Here we collect 7 crystals that contain sodium and their elastic constant C33, elastic constant C44, longitudinal speed of sound and elastic constant C12. Every value was calculated with PET-OMat-S, using UPET.

```
crystal	C33 (GPa)	C44 (GPa)	longitudinal speed of sound (km/s)	C12 (GPa)
NaNbSO2 (P4/mmm)	220.49	41.8	7.798	64.2
NaLaSn2S6 (P4/mmm)	98.64	14.6	4.401	55.1
NaLiHfWO6 (R3)	214.10	86.5	5.591	38.9
NaLiCl2 (P4/mmm)	50.22	16.6	4.921	16.6
NaAgSe (P4/nmm)	59.97	15.1	3.329	14.2
Na3Bi (P6_3/mmc)	37.80	6.3	2.850	12.3
Na4HgSb2 (R-3m)	48.81	3.0	2.697	8.0
```

There is a rough trend that the longitudinal speed of sound is higher where the elastic constant C44 is higher. The trend breaks for NaLiHfWO6 and NaNbSO2. NaLiHfWO6 has an elastic constant C44 of 86.5 GPa and NaNbSO2 one of 41.8 GPa, yet the longitudinal speed of sound is 5.591 km/s for NaLiHfWO6 and 7.798 km/s for NaNbSO2, so lower for NaLiHfWO6.

These results don't settle whether each crystal can be made. Some of them have only ever existed on paper.